Calculations with PBE, run in the unnamed code, provide the density and shortest interatomic distance of the 11 crystals of two elements listed below. Unlike the other columns, the mean atomic mass is determined by the formula alone and was not calculated.

| crystal | density (g/cm³) | mean atomic mass (u) | shortest distance (Å) |
|---|---|---|---|
| CaC6 (R-3m) | 2.5 | 16 | 1.447 |
| CrO2 (rutile) | 4.8 | 28 | 1.908 |
| Mg2C (Pn-3m) | 1.8 | 20 | 2.095 |
| TiP (zinc blende) | 3.1 | 39 | 2.405 |
| MoSi2 (P6_222) | 6.2 | 51 | 2.563 |
| NbSi2 (P6_422) | 5.6 | 50 | 2.575 |
| MgSe (wurtzite) | 3.2 | 52 | 2.595 |
| CoPt (P4/mmm) | 15.6 | 127 | 2.664 |
| LiBr (rock salt) | 3.5 | 43 | 2.756 |
| SnSe (rock salt) | 5.9 | 99 | 3.030 |
| NaI (rock salt) | 3.6 | 75 | 3.264 |

The shortest interatomic distance is largest for NaI, with 3.264 Å, and smallest for CaC6, with 1.447 Å. As a rule, those crystals whose shortest interatomic distance is larger also have a mean atomic mass that is higher. An exception is LiBr compared with MoSi2. Its shortest interatomic distance is larger: 2.756 Å versus 2.563 Å. Its mean atomic mass is lower: 43 u versus 51 u.